## Computed Debye temperature, maximum zone-centre phonon frequency without LO shift and Young's modulus, crystals of space group P-6m2

For 9 crystals of space group P-6m2, the table gives the Debye temperature, maximum zone-centre phonon frequency without LO shift and Young's modulus as calculated with MACE-MPA-0 in MACE.

```
crystal     elastic Debye temperature (K)  max. phonon at Γ, no LO shift (cm⁻¹)  Young's modulus (GPa)
Nb2MoCN2                              543                                 602.1                  286.3
Zr6AlSiC4                             589                                 587.9                  282.5
HfNbNi6                               419                                 230.6                  231.0
AlGaMo4C2                             470                                 415.4                  229.1
Hf4BiAsP2                             313                                 343.0                  183.1
Mn2Co2SiGe                            443                                 356.4                  182.5
TiTaSi2                               283                                 232.9                   92.7
Mn2TeS                                239                                 184.7                   53.4
Zn4Bi3Sb                              118                                 166.8                   25.1
```

For Young's modulus, the values run between 25.1 GPa for Zn4Bi3Sb and 286.3 GPa for Nb2MoCN2. In most cases, a higher Debye temperature goes together with a higher Young's modulus. The tendency does not hold for Zr6AlSiC4 and Nb2MoCN2. With 589 K against 543 K, Zr6AlSiC4 has the higher Debye temperature, yet its Young's modulus (282.5 GPa) is lower than that of Nb2MoCN2 (286.3 GPa). Averaging the Young's modulus gives 266.0 GPa over the 3 crystals that contain carbon and 128.0 GPa over the others.